Calculations with PBE+U in VASP supplied the mean nearest-neighbour distance and band gap shown here for 7 crystals of three elements. Unlike the other columns, the mean atomic mass comes directly from the formula, not from calculation.

```
crystal         structure  mean nearest-neighbour distance (Å)  band gap (eV)  mean atomic mass (u)
ZrZnO3                R3c                               2.0072          4.045                    41
ZrMnO3                R3c                               2.0737          3.669                    39
SrTiO3               P4mm                               2.1433          2.147                    37
Hf3GeO8             Pm-3m                               2.1598          0.000                    61
Hf3NbO8             Pm-3m                               2.1862          0.000                    63
KZnF3    cubic perovskite                               2.2058          4.687                    32
Ti4TeO3             P-6m2                               2.3122          0.000                    46
```

Across the table, mean atomic mass mostly falls as band gap increases, so a larger band gap tends to mean a lower mean atomic mass. ZrZnO3 and SrTiO3 run against this tendency: ZrZnO3 has the larger band gap of the two (4.045 eV against 2.147 eV), yet its mean atomic mass is higher (41 u against 37 u).